### Calculated band gap and volume per atom of crystals that contain sulfur

The table below gives the band gap and volume per atom of 13 crystals that contain sulfur. All values come from PBE calculations carried out in VASP.

| crystal | band gap (eV) | volume per atom (Å³) |
|---|---|---|
| Co2SeS (P2_1/m) | 0.000 | 16.487 |
| Zr3P2S3 (P-62m) | 0.000 | 19.946 |
| MgHg3Se2S2 (P3m1) | 0.000 | 27.920 |
| NaCuH2S2 (Pccm) | 1.579 | 17.129 |
| Sn2Pb2TeSe2S (P4/mmm) | 0.000 | 29.595 |
| NbSO (Cmmm) | 0.000 | 15.640 |
| Mn2S3 (R-3c) | 0.000 | 15.005 |
| K2Ge2CS (P3m1) | 0.000 | 21.611 |
| Sc4Se2SO3 (C2) | 0.825 | 17.038 |
| SbAsTe2S (C2/m) | 0.452 | 29.561 |
| TaBiS4 (Cmmm) | 0.000 | 24.955 |
| Zn3CdTeSeS2 (Pmm2) | 0.805 | 24.670 |
| NbTeS (F-43m) | 0.000 | 25.186 |

The volume per atom spans a range from 15.005 Å³ for Mn2S3 to 29.595 Å³ for Sn2Pb2TeSe2S. The data reveal no systematic link between the volume per atom and the band gap. Averaged over the 4 crystals that contain tellurium, the volume per atom is 27.253 Å³. For the rest of the table it is 19.526 Å³. For TaBiS4 the volume per atom is 24.955 Å³, for Zn3CdTeSeS2 it is 24.670 Å³, almost the same. The band gap, in contrast, differs clearly: 0.000 eV and 0.805 eV.

As a rule, PBE yields slightly larger volumes than measurement and therefore slightly smaller densities.